We calculated the mean nearest-neighbour distances of 10 crystals that contain molybdenum with PBE, using GPAW, and the results are collected in the table. Unlike the other columns, the mean atomic mass needs no calculation beyond the chemical formula.

\begin{tabular}{lrr}
\hline
crystal & mean atomic mass (u) & mean nearest-neighbour distance (Å) \\
\hline
W2Mo (Cmmm) & 155 & 2.748 \\
TaWMo (P3m1) & 154 & 2.768 \\
InMo3Te3 (P6\_3/m) & 112 & 2.864 \\
Nb2Mo (P-3m1) & 94 & 2.789 \\
Hf2WMoN4 (P-6m2) & 87 & 2.188 \\
NiMo2 (fluorite) & 84 & 2.490 \\
CrMo (CsCl type) & 74 & 2.612 \\
ZrCu6Mo (Pmm2) & 71 & 2.578 \\
Nb2MoCN2 (P3m1) & 54 & 2.204 \\
VMoSi2 (Cmmm) & 51 & 2.489 \\
\hline
\end{tabular}

No crystal in the table exceeds InMo3Te3 in mean nearest-neighbour distance, which reaches 2.864 Å there, and none falls below Hf2WMoN4, at 2.188 Å. If we compare the mean atomic mass with the mean nearest-neighbour distance, we find that the two rise together for the most part. The tendency does not always hold. For Hf2WMoN4 the mean atomic mass is 87 u, for ZrCu6Mo it is 71 u. The mean nearest-neighbour distance of Hf2WMoN4 is 2.188 Å, which is smaller than the 2.578 Å of ZrCu6Mo.